The entries in the table are the defect formation energy, outward shift of the neighbours and maximum shift of a host atom of 9 indium vacancies, computed with PET-OMat-S in UPET 0.3.1.

| crystal | crystal structure | defect | defect formation energy (eV) | mean outward shift of neighbours (Å) | max. shift of a host atom (Å) |
|---|---|---|---|---|---|
| ScNbInC | P-6m2 | In vacancy (next to 6 In and 6 Sc), cell of 31 atoms | 1.6 | 0.0 | 0.031 |
| InPt5Pb | P4/mmm | In vacancy, cell of 27 atoms | 2.3 | -0.1 | 0.095 |
| YSc2InN4 | R-3m | In vacancy, cell of 31 atoms | 4.5 | 0.1 | 0.106 |
| AlIn3N4 | P3m1 | In vacancy (site 1 of 3), cell of 31 atoms | 5.8 | 0.2 | 0.221 |
| AlGaInP3 | P3m1 | In vacancy, cell of 23 atoms | 3.8 | -0.2 | 0.248 |
| In3BiO6 | R3 | In vacancy (site 3 of 3), cell of 29 atoms | 5.1 | 0.2 | 0.373 |
| InAlSb2 | Pmn2_1 | In vacancy, cell of 31 atoms | 2.2 | -0.4 | 0.476 |
| In3AsP2 | Imm2 | In vacancy (next to 2 As and 2 P), cell of 29 atoms | 3.5 | -0.3 | 0.476 |
| In2SbP | P3m1 | In vacancy (next to 1 P and 3 Sb), cell of 35 atoms | 1.8 | -0.5 | 0.589 |

Crystals with a higher defect formation energy tend to have a larger outward shift of the neighbours as well, although the trend is not without exceptions. An exception is found in the In vacancy in In3AsP2 and the In vacancy in ScNbInC, where the crystal with the higher defect formation energy, the In vacancy in In3AsP2 (3.5 eV against 1.6 eV), has the smaller outward shift of the neighbours, -0.3 Å against 0.0 Å. The 3 crystals that contain phosphorus have a mean outward shift of the neighbours of -0.3 Å, compared with 0.0 Å for the rest.